The table lists the electron affinity, band gap, ionisation energy and surface energy of 15 films with (11-20) faces that contain phosphorus. All values were calculated with r2SCAN in VASP.

| crystal | crystal structure | film | electron affinity (eV) | band gap (eV) | ionisation energy (eV) | surface energy (J/m²) |
|---|---|---|---|---|---|---|
| AlInAsP(11-20) | P3m1 | 4.1 Å | 3.56 | 2.3 | 5.9 | 0.598 |
| Ga2PN(11-20) | R3m | 7.0 Å | 4.20 | 1.3 | 5.5 | 0.573 |
| AlP(11-20) | wurtzite | 7.7 Å | 3.83 | 2.3 | 6.1 | 0.942 |
| GaIn4P5(11-20) | R3m | 8.2 Å | 3.84 | 1.7 | 5.5 | 0.695 |
| In2AsP(11-20) | R3m | 8.5 Å | 3.92 | 1.4 | 5.3 | 0.619 |
| Al4SbAsP2(11-20) | R3m | 8.1 Å | 4.17 | 1.2 | 5.4 | 0.750 |
| In3AsP2(11-20) | P3m1 | 8.4 Å | 3.89 | 1.5 | 5.3 | 0.644 |
| AlInP2(11-20) | R3m | 8.0 Å | 4.00 | 1.7 | 5.7 | 0.794 |
| AlGa2In2P5(11-20) | R3m | 6.0 Å | 4.77 | 0.9 | 5.6 | 0.844 |
| Al3Ga2Sb4P(11-20) | R3m | 6.4 Å | 4.79 | 0.4 | 5.1 | 0.635 |
| In5P3N2(11-20) | R3m | 7.8 Å | 4.49 | 0.9 | 5.4 | 0.551 |
| KZnP(11-20) | P6_3/mmc | 8.1 Å | 2.12 | 1.8 | 3.9 | 0.585 |
| InBP2(11-20) | R3m | 3.6 Å | 4.11 | 1.4 | 5.5 | 0.181 |
| Al2SbP(11-20) | P3m1 | 6.1 Å | 4.51 | 0.8 | 5.3 | 0.654 |
| InP(11-20) | wurtzite | 6.3 Å | 4.13 | 1.6 | 5.7 | 0.697 |

When the crystals are compared, a larger electron affinity is usually matched by a smaller band gap. InP(11-20) is an exception. Its electron affinity is larger than that of In2AsP(11-20) (4.13 eV against 3.92 eV). Yet its band gap, 1.6 eV, is larger than that of In2AsP(11-20), 1.4 eV. A further exception is given by AlInP2(11-20) and In3AsP2(11-20). The electron affinity of AlInP2(11-20) is larger, 4.00 eV compared with 3.89 eV. Its band gap, however, is larger: 1.7 eV for AlInP2(11-20), 1.5 eV for In3AsP2(11-20). Of these crystals, 3 contain antimony. Their mean band gap is 0.8 eV. For the others, it is 1.6 eV.